LDA calculations in SIESTA supplied the densities of states near the Fermi level of the 10 crystals of space group P6/mmm in the following table. Structural relaxation preceded these calculations and was done with PBE. The mean atomic mass is not a calculated result. It follows directly from the chemical formula.

| crystal | mean atomic mass (u) | DOS within 0.2 eV of the Fermi level (states/eV per atom) |
|---|---|---|
| FeGe | 64.24 | 0.837 |
| ZrRu3B2 | 69.34 | 0.822 |
| GaC6 | 20.26 | 0.281 |
| MgC6 | 13.77 | 0.089 |
| RbC8 | 20.17 | 0.239 |
| ZrCo3B2 | 48.27 | 0.519 |
| ZrRh3B2 | 70.26 | 0.395 |
| ZrIr3B2 | 114.92 | 0.385 |
| SnC6 | 27.25 | 0.251 |
| MnB2 | 25.52 | 0.339 |

Sorting the table by density of states near the Fermi level shows the mean atomic mass increasing for the most part. A departure from this is found for FeGe and ZrIr3B2. Although the density of states near the Fermi level of FeGe is higher (0.837 states/eV per atom versus 0.385 states/eV per atom), its mean atomic mass is lower (64.24 u versus 114.92 u).